This page collects the calculated mean nearest-neighbour distances of 15 crystals of three elements, obtained with PET-MAD-S 1.6+D3(BJ) in UPET. The mean atomic mass follows from the formula alone and was not calculated.

```
crystal	mean nearest-neighbour distance (Å)	mean atomic mass (u)
Si6GeC5 (P31m)	1.930	25
RbMgF3 (cubic perovskite)	2.186	33
B4As3N (Pmm2)	1.824	35
BeGeS3 (R3m)	2.237	36
Al2SeS (P3m1)	2.378	41
HfSiO4 (I-4m2)	1.824	45
TiSnS4 (P-3m1)	2.497	49
Rb2PdC2 (P-3m1)	2.146	60
SrHfO3 (R3m)	2.196	63
GaIn3P4 (P-43m)	2.440	67
SnSeS (Cm)	2.608	77
Cd5HgS6 (Cm)	2.534	80
Zn2TeSe (P-4m2)	2.506	84
Sb4Te3Se3 (Pmn2_1)	2.743	111
Hg3SeS2 (P3m1)	2.581	124
```

A higher mean atomic mass tends to go with a larger mean nearest-neighbour distance. HfSiO4 goes against this: its mean atomic mass is higher than that of RbMgF3 (45 u against 33 u), yet its mean nearest-neighbour distance is smaller (1.824 Å against 2.186 Å).